Band gaps for a set of crystals that contain magnesium

The table below lists the band gaps of 9 crystals that contain magnesium, calculated with PBE+U in VASP. The relaxation of the structures was carried out with PBEsol, before the calculations reported here. No calculation was needed for the mean atomic mass, which is given by the formula.

```
crystal	structure	band gap (eV)	mean atomic mass (u)
Mg2ZnCuO4	Pmmm	0.0	30.19
MgF2	rutile	7.0	20.77
MgZn2O3	Imm2	2.0	33.84
MgV2O4	spinel	0.0	27.17
Mg2Zn3Te5	R3m	1.7	88.28
MgZnCu2O4	Pmmm	0.0	35.10
Mg3Zn2O5	C2/m	3.3	28.37
MgAgHBr2	P2/m	2.4	58.60
MgRh2O4	spinel	1.2	42.02
```

In this table, the mean atomic mass and the band gap show no clear relation. The 6 crystals that contain oxygen have a mean band gap of 1.1 eV, the others one of 3.7 eV.